## Volume per atom, density, formation energy and maximum zone-centre phonon frequency without LO shift for a set of crystals that contain nitrogen

The volume per atom, density, formation energy and maximum zone-centre phonon frequency without LO shift of 13 crystals that contain nitrogen are listed below. They were computed with MACE, using MACE-MPA-0.

| crystal | volume per atom (Å³) | density (g/cm³) | formation energy (eV/atom) | max. phonon at Γ, no LO shift (cm⁻¹) |
|---|---|---|---|---|
| ZnCo3N (Pm-3m) | 10.39 | 8.19 | −0.102 | 446.59 |
| Cr3WN4 (P-6m2) | 8.85 | 9.28 | −0.429 | 537.35 |
| AlGa3PN3 (P3m1) | 13.28 | 4.83 | −0.546 | 634.22 |
| Y2AlGa2N5 (I4mm) | 12.16 | 5.66 | −0.790 | 820.89 |
| Nb2VCN2 (P-3m1) | 10.32 | 7.42 | −0.827 | 505.14 |
| Ti2MnCN2 (P3m1) | 9.16 | 5.76 | −1.061 | 569.61 |
| Sc2AlInN4 (I4/mmm) | 11.18 | 5.34 | −1.116 | 529.58 |
| Ti4V4CN7 (Amm2) | 9.08 | 5.78 | −1.338 | 596.94 |
| HfTi4Cr2N7 (R3m) | 9.71 | 6.99 | −1.371 | 540.67 |
| Sc3AlGaN5 (Cm) | 10.56 | 4.74 | −1.373 | 610.25 |
| Zr6CN5 (C2/m) | 12.35 | 7.05 | −1.635 | 524.90 |
| ZrHfTi2N4 (P4mm) | 10.93 | 8.00 | −1.742 | 567.33 |
| HfSiN2O (P2_1) | 15.60 | 5.33 | −1.870 | 808.59 |

At the top of the range in maximum zone-centre phonon frequency without LO shift stands Y2AlGa2N5, with 820.89 cm⁻¹. At the bottom stands ZnCo3N, with 446.59 cm⁻¹. The table shows an inverse link. A higher maximum zone-centre phonon frequency without LO shift mostly comes with a lower density. Cr3WN4 does not fit the pattern when set beside Nb2VCN2. Its maximum zone-centre phonon frequency without LO shift is higher (537.35 cm⁻¹ against 505.14 cm⁻¹). Its density is higher (9.28 g/cm³ against 7.42 g/cm³).

Not every crystal here has been made. Calculations of this kind cannot tell whether it can be. Some are known only on paper.